We calculate maximum zone-centre phonon frequency without LO shift, minimum optical phonon frequency and mean nearest-neighbour distance for 17 crystals of space group P4mm with MACE-MPA-0, running MACE, and list the results below. The mean atomic mass follows from the formula of each crystal and is no output of the calculations.

```
crystal     mean atomic mass (u)  max. phonon at Γ, no LO shift (cm⁻¹)  min. optical phonon at Γ (cm⁻¹)  mean nearest-neighbour distance (Å)
Al2CoPt3                   116.4                                267.49                             40.8                               2.5539
CuPtRuMo9                  101.9                                205.81                             47.1                               2.7537
GaAgTeSe                    96.0                                111.75                            -54.7                               2.9678
Ni3Ag3Sn2                   92.1                                193.43                             55.3                               2.6912
TaAlCoRu                    92.0                                337.99                            132.3                               2.6113
MnFeCoPt                    91.2                                252.98                            111.1                               2.5341
RhBiSO2                     75.2                                417.96                             35.4                               2.1753
Ba2ZrHfN4                   75.1                                683.43                             76.9                               2.2678
Co2CuAg                     72.3                                225.06                             91.0                               2.5040
Zr2Ge2SeO                   70.4                                304.49                           -218.1                               2.5867
FeCo3Ni3Pd                  64.4                                234.86                            124.4                               2.5117
ZrTi2Pb3O9                  63.5                                884.15                             16.4                               2.0411
NaNb2BiO6                   51.4                                618.67                             33.9                               2.1061
Ba2ZrTiO6                   51.0                                717.76                             80.2                               2.2008
Zr2VMoN4                    48.2                                579.42                             21.2                               2.1111
Ti2Al3Co                    39.3                                372.56                            124.9                               2.6254
Y2ScAlN4                    38.2                                735.20                           -338.4                               2.1294
```

The mean nearest-neighbour distance spans from 2.0411 Å for ZrTi2Pb3O9 to 2.9678 Å for GaAgTeSe. The maximum zone-centre phonon frequency without LO shift and the mean nearest-neighbour distance tend to move in opposite directions: a higher maximum zone-centre phonon frequency without LO shift usually comes with a smaller mean nearest-neighbour distance. Compare Ti2Al3Co with Co2CuAg: the maximum zone-centre phonon frequency without LO shift of Ti2Al3Co is higher (372.56 cm⁻¹ against 225.06 cm⁻¹), and still its mean nearest-neighbour distance is larger, at 2.6254 Å against 2.5040 Å. The table lists imaginary frequencies as negative numbers. Where one appears, the structure is not stable in this form.